We tabulate the band gap and mean nearest-neighbour distance for 9 single layers. Every entry was calculated. The method is r2SCAN, and the program is VASP 6.6.1.

```
crystal     band gap (eV)  mean nearest-neighbour distance (Å)
TiPtSe2S2           0.755                                2.408
AlClO               6.915                                2.006
AlGaInSe2S          2.361                                2.422
GeSb2Se4            0.257                                2.767
Hf3TaSe8            0.000                                2.632
ReWTeS3             0.000                                2.437
NbW3Te8             0.000                                2.738
VSeS                0.591                                2.403
W2MoSe2S4           1.749                                2.431
```

The mean nearest-neighbour distance mostly falls as the band gap grows. A few crystals may break this pattern. AlGaInSe2S and VSeS go against this tendency. AlGaInSe2S has the larger band gap, 2.361 eV against 0.591 eV. Yet its mean nearest-neighbour distance is larger, 2.422 Å against 2.403 Å. Compare also GeSb2Se4 with Hf3TaSe8. The band gap is larger for GeSb2Se4, at 0.257 eV against 0.000 eV. The mean nearest-neighbour distance does not follow. For GeSb2Se4 it is 2.767 Å, and for Hf3TaSe8 it is 2.632 Å, so it is larger for GeSb2Se4.